Below are the effective hole mass, maximum zone-centre phonon frequency without LO shift, electronic permittivity and minimum direct gap of 6 crystals of four elements. They come from PBE calculations in the unnamed plane-wave code.

```
crystal            hole mass (mₑ)  max. phonon at Γ, no LO shift (cm⁻¹)  electronic relative permittivity  minimum direct gap (eV)
SrSnB2O6 (R-3)               2.79                               1196.88                              3.23                    4.107
ScAlB2N4 (P-42m)             1.56                                854.07                              6.34                    2.739
Al2GaInP4 (P-4m2)            0.26                                443.15                              9.41                    1.650
LuYSe2F2 (R-3m)              0.42                                414.15                              5.59                    2.713
Zn3CdSeS3 (Cm)               0.36                                305.79                              6.25                    1.446
InTlBrCl (P4mm)              0.44                                125.95                              5.77                    1.771
```

- In most cases, a larger minimum direct gap goes with a higher maximum zone-centre phonon frequency without LO shift.
- An exception is LuYSe2F2. Its minimum direct gap of 2.713 eV is larger than the 1.650 eV of Al2GaInP4. Its maximum zone-centre phonon frequency without LO shift of 414.15 cm⁻¹ is lower than the 443.15 cm⁻¹ of Al2GaInP4.
- The maximum zone-centre phonon frequency without LO shift is highest for SrSnB2O6, at 1196.88 cm⁻¹, and lowest for InTlBrCl, at 125.95 cm⁻¹.